The table lists the calculated mean nearest-neighbour distance and density of 6 crystals of space group Fm-3m, obtained with HSE12s in the unnamed plane-wave code. Mean atomic masses are obtained from the formulas alone and are not results of the calculations.

| crystal | mean atomic mass (u) | mean nearest-neighbour distance (Å) | density (g/cm³) |
|---|---|---|---|
| Au7Sn | 187.2 | 2.954 | 17.06 |
| Cu7Ge | 64.7 | 2.600 | 8.64 |
| Rh7Sn | 104.9 | 2.708 | 12.41 |
| GaCu7 | 64.3 | 2.600 | 8.60 |
| Cu7Si | 59.1 | 2.573 | 8.15 |
| Pt7Sn | 185.5 | 2.803 | 19.78 |

The mean nearest-neighbour distance is largest for Au7Sn (2.954 Å) and smallest for Cu7Si (2.573 Å). A larger mean nearest-neighbour distance mostly goes with a higher mean atomic mass.